# Calculated density of states near the Fermi level and maximum atomic spin moment of crystals that contain oxygen

This table gives the density of states near the Fermi level and maximum atomic spin moment of 10 crystals that contain oxygen as calculated with TPSS in VASP. The geometries come from a prior relaxation with r2SCAN, a method other than the one used for the properties.

```
crystal    structure  DOS within 0.2 eV of the Fermi level (states/eV per atom)  max. spin moment of an atom (μB)
SrCaZrVO6      F-43m                                                       0.31                               0.9
LuFe2BiO6     P4/mmm                                                       0.55                               2.6
Ca2TaFeO6     P4/mmm                                                       0.28                               3.2
BiFeO3           R3m                                                       0.48                               4.0
Fe2O3           R-3c                                                       1.04                               3.7
VIrO4           Cmmm                                                       0.60                               0.8
KLaRu2O6        Imm2                                                       0.31                               1.4
LiNiO2          R-3m                                                       0.56                               0.8
Sr2TaFeO6     P4/mmm                                                       0.25                               3.4
HfVO4         P4/mmm                                                       0.27                               1.1
```

A mean maximum atomic spin moment of 3.4 μB is found for the 5 crystals that contain iron, compared with 1.0 μB for all others. Between the maximum atomic spin moment and the density of states near the Fermi level, no consistent trend can be seen here.